## Point defects in crystals that contain magnesium: gap between filled and empty levels and maximum atomic spin moment

We calculated the gap between filled and empty levels and maximum atomic spin moment of 8 point defects in crystals that contain magnesium with PBE, using SIESTA, and collected the results in the table. All structures had first been relaxed with a separate method, PBEsol.

<table>
<tr><th>crystal</th><th>crystal structure</th><th>defect</th><th>gap between filled and empty levels (eV)</th><th>max. spin moment of an atom (μB)</th></tr>
<tr><td>Mg2GeSnO6</td><td>R3</td><td>Bi-doped, cell of 40 atoms</td><td>0.05</td><td>0.2</td></tr>
<tr><td>Mg2SiGeN4</td><td>P2_1</td><td>Ga-doped, cell of 32 atoms</td><td>0.00</td><td>0.2</td></tr>
<tr><td>MgZnGe2O6</td><td>R3</td><td>B-doped, cell of 40 atoms</td><td>0.00</td><td>0.3</td></tr>
<tr><td>Mg2SiGeO6</td><td>R3</td><td>Ga-doped, cell of 40 atoms</td><td>0.00</td><td>0.4</td></tr>
<tr><td>MgSiO3</td><td>C2/m</td><td>16.7% Al</td><td>0.00</td><td>0.4</td></tr>
<tr><td>MgSiN2</td><td>I-42d</td><td>Mg vacancy, cell of 31 atoms</td><td>0.40</td><td>0.5</td></tr>
<tr><td>Mg2SiSnN4</td><td>I-4</td><td>Sn vacancy, cell of 31 atoms</td><td>0.35</td><td>0.7</td></tr>
<tr><td>Mg3B2O6</td><td>Pnnm</td><td>B vacancy, cell of 43 atoms</td><td>0.45</td><td>0.9</td></tr>
</table>

Mean gap between filled and empty levels: 0.01 eV for the 4 crystals that contain germanium, 0.30 eV for all others. Compare the gap between filled and empty levels and maximum atomic spin moment columns: a larger gap between filled and empty levels tends to go with a larger maximum atomic spin moment. Not every pair follows this. For Bi-doped Mg2GeSnO6 and Ga-doped Mg2SiGeO6 the gap between filled and empty levels is 0.05 eV and 0.00 eV, and the maximum atomic spin moment is 0.2 μB and 0.4 μB, so Bi-doped Mg2GeSnO6 has the larger gap between filled and empty levels but the smaller maximum atomic spin moment.